Listed here are the density of states near the Fermi level and volume per atom of 15 crystals of space group Pm that contain germanium. Each value was computed with r2SCAN in GPAW.

| crystal | DOS within 0.2 eV of the Fermi level (states/eV per atom) | volume per atom (Å³) |
|---|---|---|
| Ni4Si3Ge | 0.3 | 12.30 |
| Ni2Pd2Si3Ge | 0.3 | 13.81 |
| NiIr3Si3Ge | 0.2 | 14.13 |
| Ti2V2Si3Ge | 0.6 | 14.25 |
| CoPd3Si3Ge | 0.3 | 14.31 |
| CoPd3Si2Ge2 | 0.3 | 14.63 |
| NiPt3Si3Ge | 0.3 | 14.72 |
| Ni2PdPtGe4 | 0.3 | 14.88 |
| Ir4SiGe3 | 0.5 | 15.24 |
| Ti3WSi2Ge2 | 0.5 | 15.35 |
| Pt4Si3Ge | 0.2 | 15.50 |
| ZrTa3Si3Ge | 0.5 | 16.05 |
| PdPt3SiGe3 | 0.3 | 16.06 |
| Pt4SiGe3 | 0.2 | 16.13 |
| TaNb3Si3Ge | 0.4 | 16.32 |

Of these crystals, TaNb3Si3Ge has the largest volume per atom, at 16.32 Å³. Ni4Si3Ge has the smallest volume per atom, at 12.30 Å³. Knowing the volume per atom of a crystal here says little about its density of states near the Fermi level. Of these crystals, 5 contain nickel. Their mean volume per atom is 13.97 Å³, against 15.38 Å³ for the others. ZrTa3Si3Ge and PdPt3SiGe3 have nearly the same volume per atom, 16.05 Å³ and 16.06 Å³. Their density of states near the Fermi level differs clearly, 0.5 states/eV per atom against 0.3 states/eV per atom.

Such calculations leave open whether the crystals can be made. Some of them have not gone beyond paper.